For 10 magnesium vacancies, the maximum gap near the Fermi level and maximum atomic spin moment were calculated at the PBEsol level using GPAW 26.7.0. The results are collected in the following table.

| crystal | crystal structure | defect | max. gap near the Fermi level (eV) | max. spin moment of an atom (μB) |
|---|---|---|---|---|
| MgZnCd2O4 | Pm | Mg vacancy, cell of 31 atoms | 0.7 | 0.17 |
| Mg2TiO4 | Imma | Mg vacancy (4-fold site), cell of 27 atoms | 2.0 | 0.31 |
| Mg2TiGeO6 | R3 | Mg vacancy (site 2 of 2), cell of 39 atoms | 3.1 | 0.21 |
| MgSc2O4 | spinel | Mg vacancy, cell of 27 atoms | 3.5 | 0.23 |
| Mg3H2Cl4 | I4/mmm | Mg vacancy (4-fold site), cell of 35 atoms | 3.8 | 0.06 |
| MgSiO3 | C2/m | Mg vacancy, cell of 29 atoms | 4.2 | 0.37 |
| MgCdCl4 | – | Mg vacancy, sheet, cell of 23 atoms | 4.3 | 0.11 |
| RbMgBO3 | P6_3/mmc | Mg vacancy, cell of 35 atoms | 4.4 | 0.08 |
| Mg2P2O7 | C2/m | Mg vacancy, cell of 32 atoms | 5.7 | 0.13 |
| MgF2 | P4_2/mnm | Mg vacancy, −2.4% biaxial strain in the (001) plane, cell of 23 atoms | 7.2 | 0.33 |

Knowing the maximum gap near the Fermi level of a crystal in this table says little about its maximum atomic spin moment. Split the table into the 7 crystals that contain oxygen and the rest. The mean maximum gap near the Fermi level is 3.4 eV for the first group and 5.1 eV for the second.